Calculated minimum direct gaps of crystals of four elements

The table below lists the minimum direct gaps of 13 crystals of four elements, which I calculated with PBE in GPAW 26.7.0. The structures used here are those obtained from an earlier relaxation with PBEsol. Note on the mean atomic mass: it follows from the formula and does not depend on the calculations.

```
crystal      structure  minimum direct gap (eV)  mean atomic mass (u)
CaHfO2F2           R3m                     4.70                  48.1
HfSiGeO6            P1                     4.66                  41.7
BaCaZr2O6         Amm2                     3.73                  45.6
AlGa2BN4            Cm                     2.92                  29.2
Sc2AlGaN4         P3m1                     2.77                  30.3
Ba2HfTiO6        Fm-3m                     2.48                  59.7
SrTiAl2O6          R32                     1.96                  28.5
LiSbTeO            R3m                     1.50                  68.1
Mg3ZnCd4Te8      I-4m2                     1.29                 100.5
AlIn4As3P2          C2                     0.50                  77.3
Ga3SbAsP            Cm                     0.45                  72.8
MgZn5Te2S4        P3m1                     0.24                  61.2
Cd4Te2SeS           Pm                     0.18                 102.0
```

The mean atomic mass and the minimum direct gap mostly move in opposite directions in this table: a higher mean atomic mass usually goes with a smaller minimum direct gap. This does not hold for CaHfO2F2 and SrTiAl2O6. Although the mean atomic mass of CaHfO2F2 is higher (48.1 u compared with 28.5 u), its minimum direct gap of 4.70 eV is larger than the 1.96 eV of SrTiAl2O6. A similar departure occurs for Mg3ZnCd4Te8 relative to MgZn5Te2S4: the mean atomic mass is higher for Mg3ZnCd4Te8 (100.5 u versus 61.2 u), but the minimum direct gap is larger for Mg3ZnCd4Te8 (1.29 eV versus 0.24 eV). Averaged over the 3 crystals that contain hafnium, the minimum direct gap is 3.95 eV. For the remaining crystals, the mean is 1.55 eV.